Minimum direct gap and energy above the bulk for a set of sheets that contain bismuth

The minimum direct gap and energy above the bulk in the following table were computed in VASP 6.6.1 with PBE+D3(BJ), for 11 sheets that contain bismuth.

```
crystal             form  minimum direct gap (eV)  energy above the bulk (J/m²)
Bi2I5Br         2 layers                      2.4                         0.198
BiSbN2F2    single layer                      2.0                         0.491
BiIO            3 layers                      1.9                         0.312
LaBiI2O2        2 layers                      1.7                         0.331
Bi4SeS5     single layer                      1.4                         0.360
YBi2SbS6        2 layers                      1.1                         0.345
Bi2Te3          2 layers                      0.6                         0.459
Bi2Sb2Te5S      2 layers                      0.5                         0.410
GeSnBi4Te8  single layer                      0.5                         0.482
BiSb3Te5S       2 layers                      0.4                         0.599
Sc3BiTe5Se      2 layers                      0.2                         0.535
```

The smallest minimum direct gap belongs to Sc3BiTe5Se, at 0.2 eV. The largest belongs to Bi2I5Br, at 2.4 eV. Crystals with a higher energy above the bulk mostly have a smaller minimum direct gap. This does not hold for BiSbN2F2 and YBi2SbS6. Although BiSbN2F2 has a higher energy above the bulk, 0.491 J/m² against 0.345 J/m², its minimum direct gap of 2.0 eV is larger than the 1.1 eV of YBi2SbS6. The energy above the bulk is almost the same for BiSbN2F2 and GeSnBi4Te8, 0.491 J/m² and 0.482 J/m², while the minimum direct gap differs clearly, 2.0 eV against 0.5 eV.